Here we look at 9 crystals that contain aluminium. Their density, minimum direct gap and volume per atom were calculated with PBEsol in VASP 6.6.1 and are given in the table. The mean atomic mass simply follows from each formula and does not come from the calculations.

| crystal | structure | mean atomic mass (u) | density (g/cm³) | minimum direct gap (eV) | volume per atom (Å³) |
|---|---|---|---|---|---|
| YSc2AlN4 | C2 | 32.7 | 4.78 | 0.26 | 11.37 |
| AlBP2 | Pmn2_1 | 24.9 | 2.67 | 0.51 | 15.53 |
| AlGa5P6 | R3 | 46.8 | 3.85 | 1.41 | 20.16 |
| Al2GeO4 | spinel | 27.2 | 4.24 | 2.35 | 10.66 |
| ScAl3Cd2O8 | R-3m | 34.2 | 5.13 | 2.47 | 11.08 |
| Cs2AlInCl6 | Fm-3m | 62.0 | 3.46 | 3.11 | 29.76 |
| NbAlSi2O8 | I-4m2 | 25.3 | 4.33 | 3.58 | 9.72 |
| CaHfAl2O6 | R32 | 36.9 | 6.28 | 3.90 | 9.75 |
| Al2O3 | Ia-3 | 20.4 | 3.83 | 5.33 | 8.84 |

Crystals with a larger minimum direct gap mostly have a smaller volume per atom. Cs2AlInCl6 and YSc2AlN4 go against this. Although Cs2AlInCl6 has the larger minimum direct gap of the two, 3.11 eV against 0.26 eV, its volume per atom is larger, 29.76 Å³ against 11.37 Å³. The mean minimum direct gap is 3.53 eV for the 5 crystals that contain oxygen and 1.32 eV for those that do not. Of the crystals in the table, Al2O3 has the largest minimum direct gap, at 5.33 eV, and YSc2AlN4 has the smallest minimum direct gap, at 0.26 eV.